**Sheets that contain iodine compared by maximum atomic spin moment and energy above the bulk**

The table lists the maximum atomic spin moment and energy above the bulk of 6 sheets that contain iodine, calculated with rev-vdW-DF2 in VASP 6.6.1.

```
crystal           form  max. spin moment of an atom (μB)  energy above the bulk (J/m²)
CrPI          4 layers                              2.36                         0.444
LiAgReI6  single layer                              2.22                         0.239
NiICl     single layer                              1.30                         0.287
NiIBr         2 layers                              1.26                         0.274
NiPbI4        2 layers                              1.25                         0.231
CoI2O8        2 layers                              0.07                         0.229
```

Crystals with a larger maximum atomic spin moment mostly have a higher energy above the bulk. LiAgReI6 breaks this tendency: its maximum atomic spin moment is larger than that of NiICl (2.22 μB against 1.30 μB), yet its energy above the bulk is lower (0.239 J/m² against 0.287 J/m²).